## Crystals that contain zinc compared by band gaps

For 11 crystals that contain zinc, the following table gives the band gaps as calculated with SCAN in VASP. The atomic positions and cell shapes were relaxed in advance, using r2SCAN. The mean atomic mass is included for reference and follows from the formula alone.

```
crystal            band gap (eV)  mean atomic mass (u)
ZnSi2SnO6 (C2/c)            3.59                 33.63
Zn2As2O7 (C2/m)             2.55                 35.69
ZnCdGe2O6 (R3)              1.83                 41.90
ZnAg2O4 (I4_1/a)            1.06                 49.30
ZnAlSbS (R3m)               0.15                 61.55
Zn5TeSeS3 (Imm2)            1.52                 62.97
Zn2TeS (R3m)                0.67                 72.60
Ba2ZnWSe6 (Fm-3m)           0.00                 99.77
ZnHgSe2 (P3m1)              0.00                105.98
Zn2PbTe2Se (Cm)             0.61                112.02
ZnCdHgTe3 (Imm2)            0.33                126.86
```

The mean atomic mass and the band gap mostly pull in opposite directions here: a higher mean atomic mass usually comes with a smaller band gap. Not all crystals follow this pattern. The mean atomic mass is higher for ZnCdHgTe3 (126.86 u) than for Ba2ZnWSe6 (99.77 u), whereas the band gap of ZnCdHgTe3 (0.33 eV) is larger than that of Ba2ZnWSe6 (0.00 eV). The mean band gap is 2.26 eV among the 4 crystals that contain oxygen, compared with 0.47 eV among the rest. Not all of these crystals are known to be makeable. Calculations like these cannot show that, and some of the crystals exist only on paper.